This table summarises the density and minimum optical phonon frequency of 11 crystals that contain tin. Each value comes from an LDA calculation run in CP2K.

```
crystal   structure  density (g/cm³)  min. optical phonon at Γ (cm⁻¹)
Sn3N4        P6_3/m            6.160                             63.7
Co2Sn3Pb       Fmm2           10.586                             91.5
SnPbSe2      P4/nmm            7.646                             19.6
SnC           P-6m2            5.903                            -79.9
Si7Sn            Pm            3.120                             31.9
TiSnS4        P-3m1            4.179                             35.7
SnO2       P4_2/mnm            7.116                             95.1
Sn2TeS       P4/mmm            6.089                           -103.9
SnPbO3         P4mm            9.360                            -77.4
Sn5C3         P-43m            6.852                             85.9
Sn2CO6           C2            5.417                             90.9
```

The highest minimum optical phonon frequency in the table belongs to SnO2, at 95.1 cm⁻¹, and the lowest to Sn2TeS, at -103.9 cm⁻¹. No clear trend links the density to the minimum optical phonon frequency across this set. Sn3N4 and Sn2TeS have almost the same density (6.160 g/cm³ and 6.089 g/cm³) but clearly different values of minimum optical phonon frequency (63.7 cm⁻¹ and -103.9 cm⁻¹). In the table of phonon frequencies, negative entries stand for imaginary frequencies. Any such entry means that the structure is not stable as given.